Using CP2K with PBE, the mean nearest-neighbour distances were calculated for 21 crystals of space group Pmm2, and the table below gives the values. No calculation is needed for the mean atomic mass, which is given by the formula.

| crystal | mean atomic mass (u) | mean nearest-neighbour distance (Å) |
|---|---|---|
| Nb2O5 | 38.0 | 1.933 |
| YScAlInN4 | 41.5 | 2.209 |
| Y2ScAsN4 | 44.2 | 2.216 |
| TaVO5 | 44.6 | 1.793 |
| TaNbV2N4 | 54.0 | 2.139 |
| ZrSiSnC | 62.5 | 2.195 |
| TiTaC2 | 63.2 | 2.230 |
| ScNbPb2O6 | 64.8 | 2.047 |
| Si4GeSn3 | 67.6 | 2.516 |
| Mg3BiAs | 71.4 | 2.790 |
| TaNbN2 | 75.5 | 2.218 |
| NiIrSiGe | 87.9 | 2.468 |
| In4SbAsP2 | 89.7 | 2.664 |
| ZrHfSiGe | 92.6 | 2.736 |
| AlIn3Sb3P | 96.0 | 2.722 |
| Cd8Te3Se3S2 | 98.9 | 2.732 |
| Ag5PdSn2 | 110.4 | 2.918 |
| SnPbSe2 | 121.0 | 2.976 |
| La2Pt2SiGe | 128.1 | 2.723 |
| Cd2Hg2Te3Se | 136.0 | 2.799 |
| CsBiTeSe | 137.1 | 3.084 |

A tendency can be seen for the mean atomic mass to be higher in crystals whose mean nearest-neighbour distance is larger. Compared with ScNbPb2O6, Y2ScAsN4 has the larger mean nearest-neighbour distance (2.216 Å against 2.047 Å). Even so, its mean atomic mass is lower: 44.2 u against 64.8 u.

Another counterexample is provided by Mg3BiAs and AlIn3Sb3P. With 2.790 Å, Mg3BiAs has a larger mean nearest-neighbour distance than AlIn3Sb3P, which has 2.722 Å, but the mean atomic mass of Mg3BiAs, 71.4 u, is lower than that of AlIn3Sb3P, 96.0 u. CsBiTeSe has the largest mean nearest-neighbour distance in the table, 3.084 Å, and TaVO5 the smallest mean nearest-neighbour distance, 1.793 Å. Close in mean nearest-neighbour distance (2.790 Å and 2.799 Å), the crystals Mg3BiAs and Cd2Hg2Te3Se are far apart in mean atomic mass, at 71.4 u and 136.0 u.